Each row gives the calculated ionisation energy, minimum direct gap and electron affinity of one of 9 films that contain magnesium (HSE06, the unnamed code). Each structure was first relaxed with PBEsol.

```
crystal	crystal structure	film	ionisation energy (eV)	minimum direct gap (eV)	electron affinity (eV)
MgZn2P2(11-20)	–	8 Å, Zn at the surface	5.0	1.66	3.318
MgTe3(100)	P-42_1m	3.9 Å	5.4	1.77	3.739
MgZnBeP2(11-20)	–	8 Å, Be at the surface	5.4	1.92	3.449
MgPbO3(11-20)	R3c	8.1 Å	7.9	2.16	5.822
MgZnO2(010)	C2/m	7.5 Å	5.6	2.44	3.186
Mg2ZnO3(11-20)	P-3m1	7.5 Å	5.5	2.70	2.759
MgZnSe2(11-20)	R3m	6.1 Å	6.4	3.29	3.132
MgTaNbO6(101)	P-42_1m	8.4 Å	8.9	4.28	4.631
La2MgHfO6(11-20)	–	11 Å, O at the surface	6.7	5.23	1.545
```

Of all entries, La2MgHfO6(11-20) has the largest minimum direct gap, at 5.23 eV, while MgZn2P2(11-20) has the smallest, at 1.66 eV. The ionisation energy mostly rises with the minimum direct gap: a larger minimum direct gap tends to come with a higher ionisation energy. Mg2ZnO3(11-20) goes against this: its minimum direct gap is larger than that of MgPbO3(11-20) (2.70 eV against 2.16 eV), yet its ionisation energy is lower (5.5 eV against 7.9 eV).